### The elastic constant C44, transverse speed of sound and elastic constant C33 of elemental crystals

The table lists the calculated elastic constant C44, transverse speed of sound and elastic constant C33 of 13 elemental crystals, obtained at the LDA level with VASP 6.6.1.

| crystal | C44 (GPa) | transverse speed of sound (km/s) | C33 (GPa) |
|---|---|---|---|
| C (P6_3/mmc) | 4.8 | 12.3 | 30.21 |
| Y (hcp) | 24.7 | 2.3 | 87.80 |
| Se (P3_121) | 47.8 | 2.1 | 117.22 |
| Se (P3_221) | 47.9 | 2.1 | 117.60 |
| Al (hcp) | 13.7 | 2.8 | 124.21 |
| S (P3_221) | 22.0 | 2.1 | 135.06 |
| Si (I4/mmm) | 50.3 | 4.5 | 191.29 |
| Zr (P6/mmm) | 29.2 | 2.5 | 209.94 |
| Hf (P6/mmm) | 49.4 | 2.1 | 262.56 |
| Ti (P6/mmm) | 53.4 | 3.5 | 264.68 |
| Co (hcp) | 119.3 | 3.7 | 507.29 |
| Ru (hcp) | 211.7 | 4.1 | 733.41 |
| C (I4/mmm) | 464.7 | 11.3 | 1255.10 |

The elastic constant C33 and the elastic constant C44 tended to go up together in this table. Not every pair followed this tendency. S had the higher elastic constant C33 (135.06 GPa against 117.22 GPa for Se (P3_121)), yet its elastic constant C44 was lower: 22.0 GPa against 47.8 GPa. The elastic constant C33 ranged from 30.21 GPa for C (P6_3/mmc) to 1255.10 GPa for C (I4/mmm).